**Table of formation energy and volume per atom for crystals of three elements**

Calculated values of formation energy and volume per atom for 17 crystals of three elements follow. Method: rev-vdW-DF2. Program: Quantum ESPRESSO 7.5.

| crystal | structure | formation energy (eV/atom) | volume per atom (Å³) |
|---|---|---|---|
| ZrHfBr8 | P2 | -1.676 | 32.338 |
| ZrSeS | P3m1 | -1.544 | 23.870 |
| CdPb2Cl6 | P3m1 | -1.238 | 28.753 |
| AlB2N3 | C2/m | -1.014 | 10.391 |
| AlBN2 | C2/m | -0.915 | 10.967 |
| Al2SeS | P-3m1 | -0.866 | 23.529 |
| InB7N8 | Amm2 | -0.819 | 9.814 |
| Ga2Pb2S5 | P-3m1 | -0.558 | 21.876 |
| GePb3Se4 | I4/mmm | -0.464 | 27.745 |
| GePbSe2 | I4_1/amd | -0.371 | 26.006 |
| GeSnSe2 | Pmn2_1 | -0.356 | 25.353 |
| Ga2PCl | P-6m2 | -0.322 | 28.820 |
| MoSbS3 | P3m1 | -0.211 | 21.088 |
| Au2Ge2Te5 | P-3m1 | -0.049 | 25.627 |
| AlP2N3 | P-3m1 | -0.013 | 12.440 |
| Al4GeC2 | R3m | 0.088 | 14.545 |
| GePbH8 | Amm2 | 0.235 | 10.431 |

The formation energy shows no clear dependence on the volume per atom in these data. The volume per atom averages 10.903 Å³ among the 4 crystals that contain nitrogen and 23.845 Å³ among the others.

The volume per atom ranges from 9.814 Å³ for InB7N8 to 32.338 Å³ for ZrHfBr8. Similar volume per atom does not imply similar formation energy: AlB2N3 and GePbH8 have 10.391 Å³ and 10.431 Å³ but -1.014 eV/atom and 0.235 eV/atom.